Calculations with r2SCAN in GPAW 26.7.0 gave the density and volume per atom shown below for 7 crystals that contain germanium. Mean atomic mass is derived from the formula, not from the calculations.

```json
[
  {"crystal": "Ti3SiGe4 (P3m1)", "density (g/cm³)": 3.940, "mean atomic mass (u)": 57.78, "volume per atom (Å³)": 24.4},
  {"crystal": "Ge5Sn2C5 (Pm)", "density (g/cm³)": 5.792, "mean atomic mass (u)": 55.05, "volume per atom (Å³)": 15.8},
  {"crystal": "Ca2LaGeP (P4mm)", "density (g/cm³)": 3.224, "mean atomic mass (u)": 64.53, "volume per atom (Å³)": 33.2},
  {"crystal": "Si3GeC2 (P6_3mc)", "density (g/cm³)": 3.801, "mean atomic mass (u)": 30.15, "volume per atom (Å³)": 13.2},
  {"crystal": "Si7Ge (P3m1)", "density (g/cm³)": 2.725, "mean atomic mass (u)": 33.65, "volume per atom (Å³)": 20.5},
  {"crystal": "Si3Ge (C2/m)", "density (g/cm³)": 3.128, "mean atomic mass (u)": 39.22, "volume per atom (Å³)": 20.8},
  {"crystal": "GeC3 (P-4m2)", "density (g/cm³)": 5.233, "mean atomic mass (u)": 27.17, "volume per atom (Å³)": 8.6}
]
```

The volume per atom and the mean atomic mass tend to rise together. Where the volume per atom is larger, the mean atomic mass is mostly higher. Compare Si7Ge and Ge5Sn2C5. The volume per atom is 20.5 Å³ for Si7Ge and 15.8 Å³ for Ge5Sn2C5, and the mean atomic mass is 33.65 u for Si7Ge and 55.05 u for Ge5Sn2C5. The crystal with the larger volume per atom thus has the lower mean atomic mass, against the tendency. The extremes of volume per atom are 33.2 Å³ for Ca2LaGeP and 8.6 Å³ for GeC3. Averaged over the 3 crystals that contain carbon, the volume per atom is 12.5 Å³. Over the remaining crystals it is 24.7 Å³.